For 11 crystals that contain zinc, we calculated elastic constant C12 and elastic constant C44 with MACE-MPA-0+D3(BJ) in MACE. The results are in the table.

| crystal | structure | C12 (GPa) | C44 (GPa) |
|---|---|---|---|
| ZnCdSeS | R3m | 45.9 | 14.6 |
| MgHf2ZnO6 | R3 | 139.6 | 47.6 |
| Zn3Cd2HgTe6 | P3m1 | 39.0 | 11.7 |
| HfZn2GeO6 | R3 | 143.2 | 27.9 |
| MgZn2Se3 | P3m1 | 48.4 | 16.4 |
| ZnGeN2 | R3m | 100.1 | 61.6 |
| Sc2ZnO4 | spinel | 135.2 | 90.0 |
| RbZnCl3 | P6_3/mmc | 14.9 | 1.8 |
| MnZnPCl | R3m | 44.1 | 8.4 |
| ZnH2O2 | P-3m1 | 71.5 | 32.5 |
| ZnSe | zinc blende | 55.2 | 39.1 |

Across the table, the elastic constant C12 ranges from 14.9 GPa for RbZnCl3 to 143.2 GPa for HfZn2GeO6. The elastic constant C12 and the elastic constant C44 mostly go together: a higher elastic constant C12 usually means a higher elastic constant C44. Compare HfZn2GeO6 and ZnGeN2. HfZn2GeO6 has a higher elastic constant C12 (143.2 GPa, against 100.1 GPa for ZnGeN2), but a lower elastic constant C44 (27.9 GPa, against 61.6 GPa). Crystals that contain oxygen (4 of them) average 122.4 GPa in elastic constant C12, the rest 49.7 GPa.